Computed elastic constant C13, mean nearest-neighbour distance and Young's modulus of selected crystals of space group P-3m1

Listed here are the elastic constant C13, mean nearest-neighbour distance and Young's modulus of 6 crystals of space group P-3m1, as obtained from SevenNet-0 calculations run in SevenNet 0.13.0.

\begin{tabular}{lrrr}
\hline
crystal & C13 (GPa) & mean nearest-neighbour distance (Å) & Young's modulus (GPa) \\
\hline
AlInCu2O4 & 107 & 1.9190 & 103.11 \\
Ti5NbN6 & 226 & 2.1332 & 321.45 \\
Sr3Hf2NbO9 & 119 & 2.2274 & 188.77 \\
Co2PtSi6 & 145 & 2.3042 & 57.22 \\
CoRh & 113 & 2.5141 & 178.98 \\
Na3I2Cl & 12 & 3.0853 & 22.43 \\
\hline
\end{tabular}

- The highest elastic constant C13 in the table belongs to Ti5NbN6, at 226 GPa. The lowest belongs to Na3I2Cl, at 12 GPa.
- As a rule, the elastic constant C13 is higher where the Young's modulus is higher, though the rule is not strict.
- The tendency does not hold for CoRh and Co2PtSi6. With 178.98 GPa against 57.22 GPa, CoRh has the higher Young's modulus, but with 113 GPa against 145 GPa, its elastic constant C13 is lower.